Computed density, density of states near the Fermi level and mean nearest-neighbour distance of crystals that contain zirconium

The table lists the density, density of states near the Fermi level and mean nearest-neighbour distance of 11 crystals that contain zirconium, calculated with PBEsol in VASP. The column for mean atomic mass followed from the composition alone and did not depend on the calculations.

```json
[
  {"crystal": "ZrCrSb2 (P-3m1)", "density (g/cm³)": 7.3, "DOS within 0.2 eV of the Fermi level (states/eV per atom)": 0.6, "mean atomic mass (u)": 96.7, "mean nearest-neighbour distance (Å)": 2.746},
  {"crystal": "ZrWC (P3m1)", "density (g/cm³)": 11.2, "DOS within 0.2 eV of the Fermi level (states/eV per atom)": 0.6, "mean atomic mass (u)": 95.7, "mean nearest-neighbour distance (Å)": 2.180},
  {"crystal": "Zr6NiGe2 (P-62m)", "density (g/cm³)": 7.3, "DOS within 0.2 eV of the Fermi level (states/eV per atom)": 1.1, "mean atomic mass (u)": 83.5, "mean nearest-neighbour distance (Å)": 2.739},
  {"crystal": "ZrHfSi2Ge2 (C2)", "density (g/cm³)": 7.8, "DOS within 0.2 eV of the Fermi level (states/eV per atom)": 0.3, "mean atomic mass (u)": 78.5, "mean nearest-neighbour distance (Å)": 2.670},
  {"crystal": "ZrCoGe2 (Pmc2_1)", "density (g/cm³)": 7.8, "DOS within 0.2 eV of the Fermi level (states/eV per atom)": 0.6, "mean atomic mass (u)": 73.9, "mean nearest-neighbour distance (Å)": 2.459},
  {"crystal": "ZrSiGe (C2/c)", "density (g/cm³)": 6.3, "DOS within 0.2 eV of the Fermi level (states/eV per atom)": 0.3, "mean atomic mass (u)": 64.0, "mean nearest-neighbour distance (Å)": 2.682},
  {"crystal": "Zr2HfNbN4 (R3m)", "density (g/cm³)": 9.3, "DOS within 0.2 eV of the Fermi level (states/eV per atom)": 0.4, "mean atomic mass (u)": 63.7, "mean nearest-neighbour distance (Å)": 2.233},
  {"crystal": "ZrTiMoN3 (I4mm)", "density (g/cm³)": 7.4, "DOS within 0.2 eV of the Fermi level (states/eV per atom)": 0.5, "mean atomic mass (u)": 46.2, "mean nearest-neighbour distance (Å)": 2.108},
  {"crystal": "Zr2TiN2O (I4/mmm)", "density (g/cm³)": 6.8, "DOS within 0.2 eV of the Fermi level (states/eV per atom)": 0.5, "mean atomic mass (u)": 45.7, "mean nearest-neighbour distance (Å)": 2.174},
  {"crystal": "ZrSi4Ge2C3 (R3m)", "density (g/cm³)": 4.5, "DOS within 0.2 eV of the Fermi level (states/eV per atom)": 0.3, "mean atomic mass (u)": 38.5, "mean nearest-neighbour distance (Å)": 2.102},
  {"crystal": "ZrSiN2 (P4/mmm)", "density (g/cm³)": 5.5, "DOS within 0.2 eV of the Fermi level (states/eV per atom)": 0.4, "mean atomic mass (u)": 36.8, "mean nearest-neighbour distance (Å)": 2.224}
]
```

The data showed a general tendency for the mean atomic mass to be higher where the mean nearest-neighbour distance was larger. Against this tendency, the mean nearest-neighbour distance of ZrSiGe (2.682 Å) exceeded that of ZrWC (2.180 Å), while the mean atomic mass of ZrSiGe, at 64.0 u, was lower than that of ZrWC, at 95.7 u.

A further exception was found for ZrSiN2 and ZrTiMoN3: ZrSiN2 had the larger mean nearest-neighbour distance (2.224 Å against 2.108 Å), yet its mean atomic mass of 36.8 u was lower than the 46.2 u of ZrTiMoN3. The extremes of the mean nearest-neighbour distance were 2.746 Å for ZrCrSb2 and 2.102 Å for ZrSi4Ge2C3.